# Point defects in crystals that contain germanium: calculated change in volume per atom and density of states near the Fermi level

Calculated values of the change in volume per atom and density of states near the Fermi level are reported for 10 point defects in crystals that contain germanium. The unnamed code was used throughout, with r2SCAN as the method.

| crystal | crystal structure | defect | change in volume (%) | DOS within 0.4 eV of the Fermi level (states/eV per atom) |
|---|---|---|---|---|
| Si3Ge2C | Cm | 25% As | 0.429 | 0.171 |
| Cu2GeSe3 | Imm2 | Si-doped, cell of 30 atoms | −0.728 | 0.175 |
| SiGe5Sn2 | R3m | 25% Bi | 2.976 | 0.203 |
| CoPtSiGe | Pm | 12.5% Ga | 0.600 | 0.264 |
| Pt2SiGe | Pm | 25% Sb | 3.715 | 0.279 |
| LaIrGe3 | I4mm | 16.7% Ga | −0.148 | 0.300 |
| Ni4Si3Ge | R3 | Sb-doped, cell of 32 atoms | 2.638 | 0.383 |
| Ti5Ge3O | P6_3/mcm | V-doped, cell of 36 atoms | −0.702 | 0.523 |
| Zr5Ge3 | P6_3/mcm | Ta-doped, cell of 32 atoms | −0.901 | 0.528 |
| Ti3VSi2Ge2 | Pmmm | 25% Al, −1.6% biaxial strain in the (001) plane | 0.914 | 0.612 |

The lowest density of states near the Fermi level is obtained for Si3Ge2C with 25% As, with 0.171 states/eV per atom, and the highest for Ti3VSi2Ge2 with 25% Al, with 0.612 states/eV per atom. For the crystals in the table, the change in volume per atom gives no clear indication of the density of states near the Fermi level.